## Computed Young's modulus and maximum zone-centre phonon frequency without LO shift of crystals that contain calcium

Using PET-OMat-S+D3(BJ) in UPET, we calculated the Young's modulus and maximum zone-centre phonon frequency without LO shift of 17 crystals that contain calcium, which the table below summarizes.

<table>
<tr><th>crystal</th><th>structure</th><th>Young's modulus (GPa)</th><th>max. phonon at Γ, no LO shift (cm⁻¹)</th></tr>
<tr><td>Ca6GeO8</td><td>Fm-3m</td><td>177</td><td>513.6</td></tr>
<tr><td>CaLiH3</td><td>cubic perovskite</td><td>132</td><td>1314.6</td></tr>
<tr><td>Ca6SeS5</td><td>P-62m</td><td>93</td><td>306.9</td></tr>
<tr><td>CaH2</td><td>fluorite</td><td>92</td><td>987.1</td></tr>
<tr><td>CaMg2BiP</td><td>P3m1</td><td>76</td><td>307.6</td></tr>
<tr><td>CaLiSb</td><td>P4/nmm</td><td>73</td><td>396.5</td></tr>
<tr><td>CaMg2BiAs</td><td>P3m1</td><td>71</td><td>264.1</td></tr>
<tr><td>Ca3BiCl3</td><td>Pm-3m</td><td>47</td><td>253.5</td></tr>
<tr><td>CaReH9</td><td>P6_3/mmc</td><td>43</td><td>2112.7</td></tr>
<tr><td>Cs2CaZnBr6</td><td>Fm-3m</td><td>32</td><td>198.5</td></tr>
<tr><td>CaMgBr2Cl2</td><td>Cm</td><td>25</td><td>286.0</td></tr>
<tr><td>CaCdCl4</td><td>C2/m</td><td>24</td><td>253.2</td></tr>
<tr><td>BaCa2AsP</td><td>P4mm</td><td>22</td><td>325.3</td></tr>
<tr><td>CaCdBr4</td><td>P2/m</td><td>22</td><td>224.2</td></tr>
<tr><td>CaCdBr4</td><td>C2/m</td><td>21</td><td>219.8</td></tr>
<tr><td>CaCdI4</td><td>P2/m</td><td>19</td><td>202.4</td></tr>
<tr><td>CaCdI4</td><td>C2/m</td><td>17</td><td>200.8</td></tr>
</table>

Where the Young's modulus is higher, the maximum zone-centre phonon frequency without LO shift is usually higher too. The trend does not hold for Ca6SeS5 and CaReH9. Although the Young's modulus of Ca6SeS5 is higher (93 GPa compared with 43 GPa), its maximum zone-centre phonon frequency without LO shift is lower, at 306.9 cm⁻¹ against 2112.7 cm⁻¹.